### Results for crystals that contain strontium: band gap and volume per atom

The table lists band gap and volume per atom for 15 crystals that contain strontium, calculated with LDA in Quantum ESPRESSO 7.5. Mean atomic masses are derived from the formulas, not from the calculations.

| crystal | mean atomic mass (u) | band gap (eV) | volume per atom (Å³) |
|---|---|---|---|
| SrCaC2O6 (R-3) | 25 | 4.94 | 12.55 |
| Sr3W2O9 (R-3c) | 55 | 3.30 | 12.56 |
| BaSrZr2O6 (Amm2) | 50 | 3.27 | 14.06 |
| Sr2TiPbO6 (P4/mmm) | 53 | 1.48 | 12.98 |
| SrCaTiPtO6 (I-4) | 47 | 1.02 | 11.29 |
| SrMgGe (half-Heusler) | 62 | 0.93 | 27.09 |
| SrGaGeH (P3m1) | 58 | 0.34 | 17.80 |
| SrAs (P-62m) | 81 | 0.00 | 28.87 |
| SrGa2H2 (P-3m1) | 46 | 0.00 | 14.41 |
| SrNbSeO2 (P4/mmm) | 58 | 0.00 | 16.68 |
| BaSrCuO3 (Imm2) | 56 | 0.00 | 15.03 |
| SrCuO2 (P4/mmm) | 46 | 0.00 | 12.47 |
| Sr2NbMoO6 (P4/mmm) | 46 | 0.00 | 12.36 |
| Sr2CaPb3O9 (Cmmm) | 65 | 0.00 | 14.58 |
| SrLa3 (Cu3Au type) | 126 | 0.00 | 35.32 |

The data show a tendency for volume per atom to increase with mean atomic mass: entries with a higher mean atomic mass mostly have a larger volume per atom. Compared with SrGa2H2, Sr3W2O9 has a higher mean atomic mass (55 u against 46 u) but a smaller volume per atom (12.56 Å³ against 14.41 Å³), contrary to the tendency. A second exception is SrCaTiPtO6 against SrCaC2O6: the mean atomic mass of SrCaTiPtO6 is higher (47 u against 25 u), yet its volume per atom is smaller (11.29 Å³ against 12.55 Å³).

Measured band gaps are usually larger than those calculated with LDA. The results do not address whether each crystal can be made. Not all of them have been made, and some exist only on paper.